**Results for band gap and effective electron mass of crystals of space group I-4m2**

The band gap and effective electron mass of 16 crystals of space group I-4m2 were calculated with r2SCAN by means of VASP. The values are reported in the table below. The structures used here had previously been relaxed with PBE.

| crystal | band gap (eV) | electron mass (mₑ) |
|---|---|---|
| Mg5Se3S2 | 3.35 | 0.25 |
| Zn4CdS5 | 2.20 | 0.19 |
| Si4SnC5 | 1.45 | 0.30 |
| SiGe3Pb4C8 | 0.63 | 0.08 |
| ScTaSi2O8 | 4.03 | 1.92 |
| Mg2Zn3O5 | 2.01 | 0.27 |
| HfGe2SnO8 | 2.69 | 0.30 |
| Zr2TiSiO8 | 3.96 | 1.64 |
| Zn4CdTe5 | 1.44 | 0.10 |
| Zn4CdSe5 | 1.46 | 0.11 |
| Mg5TeSe4 | 2.44 | 0.22 |
| Si3GePb4C8 | 1.02 | 0.15 |
| YTaSi2O8 | 3.76 | 2.16 |
| Zr2TiSnO8 | 3.86 | 0.79 |
| Cd5TeSe4 | 0.82 | 0.08 |
| ZrHfSiGeO8 | 5.24 | 1.67 |

- A tendency is seen for the band gap to increase with the effective electron mass: crystals with a larger effective electron mass mostly show a larger band gap.
- The tendency does not hold for Si4SnC5 and Mg5TeSe4. Here Si4SnC5 has the larger effective electron mass (0.30 mₑ, against 0.22 mₑ for Mg5TeSe4), but its band gap, 1.45 eV, is smaller than the 2.44 eV found for Mg5TeSe4.
- In the series Zn4CdS5 0.19 mₑ, Zn4CdSe5 0.11 mₑ, Zn4CdTe5 0.10 mₑ, in which a single element is replaced by the next one down its group, the effective electron mass falls at each step.
- Averaged over the 7 crystals that contain oxygen, the effective electron mass amounts to 1.25 mₑ. For the rest of the table the corresponding mean is 0.16 mₑ.